For 8 crystals that contain palladium, the formation energy and reflectance at 589 nm were calculated with PBEsol, using GPAW 26.7.0, and the results are collected in the table.

\begin{tabular}{lrr}
\hline
crystal & formation energy (eV/atom) & reflectance at 589 nm (\%) \\
\hline
Co2CuPdO4 (P2/m) & -0.88 & 42.47 \\
Ta2Ni5Pd5 (Pmmm) & -0.28 & 58.99 \\
PdPb3O4 (I4/mmm) & -0.76 & 41.29 \\
Nb2Ni5Pd5 (Pmmm) & -0.24 & 62.37 \\
Ba2PdPbO4 (I4/mmm) & -1.72 & 39.98 \\
Pd3Sn (Cu3Au type) & -0.54 & 69.17 \\
BaPdPb2O4 (I4/mmm) & -1.14 & 34.03 \\
Ba3PdO4 (I4/mmm) & -2.06 & 21.18 \\
\hline
\end{tabular}

As a rule, where the formation energy is higher, the reflectance at 589 nm is higher too. The tendency does not hold for Ta2Ni5Pd5 compared with Pd3Sn. With -0.28 eV/atom its formation energy is higher than the -0.54 eV/atom of Pd3Sn, while its reflectance at 589 nm of 58.99 % is lower than 69.17 %. The highest reflectance at 589 nm in this set belongs to Pd3Sn (69.17 %) and the lowest to Ba3PdO4 (21.18 %). The 5 crystals that contain oxygen have a mean reflectance at 589 nm of 35.79 %, the others one of 63.51 %.

Whether each of these crystals can actually be made is not something these calculations answer. Some of them exist only on paper.